## Table of refractive index, band gap and static permittivity for crystals that contain magnesium

For 8 crystals that contain magnesium, we calculated the refractive index, band gap and static permittivity with LDA, using the unnamed plane-wave code, and gathered the results in the table.

```
crystal    structure  long-wavelength refractive index  band gap (eV)  static relative permittivity
MgBe2As2       P-3m1                             3.264            0.3                         18.20
MgZnTe2        P-4m2                             2.691            1.5                          9.58
MgSe       rock salt                             2.590            1.7                         16.91
MgZnSe2        P-4m2                             2.454            1.8                          8.59
Mg2C3           Pnnm                             2.367            1.6                         10.52
MgBe2N2        P-3m1                             2.144            4.2                         11.40
MgZnIn4O8      F-43m                             2.085            1.7                         10.06
MgZnO2         P-4m2                             1.938            2.0                          7.19
```

MgBe2N2 has the largest band gap in the table, at 4.2 eV, and MgBe2As2 the smallest, at 0.3 eV. Look down the table and a trend appears: crystals whose band gap is larger usually have a refractive index that is lower. The trend does not hold for MgSe and Mg2C3. With 1.7 eV against 1.6 eV, MgSe is the one whose band gap is larger, but its refractive index is higher (2.590 against 2.367).

With LDA, calculated band gaps are usually lower than the measured ones.